## Results for crystals of space group I422: minimum direct gaps

VASP was used with G0W0@PBE to calculate the minimum direct gaps of 7 crystals of space group I422. The table gives the results. The crystal structures were relaxed beforehand with PBEsol. The mean atomic mass is not a calculated result. It follows from the formula.

| crystal | minimum direct gap (eV) | mean atomic mass (u) |
|---|---|---|
| SrCaO4 | 5.41 | 31.9 |
| SrMgO4 | 4.95 | 29.3 |
| BaSrO4 | 4.30 | 48.2 |
| BaAl2Te4 | 2.66 | 100.2 |
| KNaAl2Te4 | 2.53 | 78.3 |
| SrAl2Te4 | 2.48 | 93.1 |
| KNaGa2Te4 | 1.45 | 89.0 |

Crystals with a larger minimum direct gap mostly have a lower mean atomic mass. BaAl2Te4 and KNaGa2Te4 break the tendency. With 2.66 eV, the minimum direct gap of BaAl2Te4 is larger than the 1.45 eV of KNaGa2Te4. Its mean atomic mass, 100.2 u, is higher than the 89.0 u of KNaGa2Te4. In minimum direct gap, SrCaO4 leads the table with 5.41 eV. KNaGa2Te4 comes last with 1.45 eV.